## Table of lattice parameter c and density of states near the Fermi level for a set of crystals of space group C2/m

The following table gives calculated values for 11 crystals of space group C2/m. The lattice parameter c and density of states near the Fermi level were computed with vdW-DF-C09, and all runs were performed with SIESTA. Whether every one of these crystals can be prepared is not shown by calculations of this kind, and some exist only on paper.

| crystal | c (Å) | DOS within 0.2 eV of the Fermi level (states/eV per atom) |
|---|---|---|
| BaSi2 | 7.1957 | 0.35 |
| PtSnSe2S2 | 6.4371 | 0.07 |
| HfNb2MoC4 | 5.4863 | 0.42 |
| Sr2HfRuO6 | 5.6966 | 0.29 |
| FePTe3 | 6.4903 | 0.57 |
| Ga4Ni3 | 4.8147 | 0.47 |
| Ni2Cu5 | 7.4828 | 0.52 |
| GaSbTeSe2 | 7.0134 | 0.30 |
| In2Ni3Bi2 | 5.4223 | 0.53 |
| NbVNi6 | 7.0791 | 0.53 |
| Pt2RuTe6 | 5.3626 | 0.47 |

The data do not show any evident connection between the lattice parameter c and the density of states near the Fermi level. Of the crystals in the table, FePTe3 has the highest density of states near the Fermi level, at 0.57 states/eV per atom, and PtSnSe2S2 the lowest, at 0.07 states/eV per atom. For the 4 entries that contain nickel, the mean density of states near the Fermi level amounts to 0.51 states/eV per atom, as against 0.35 states/eV per atom for the remainder.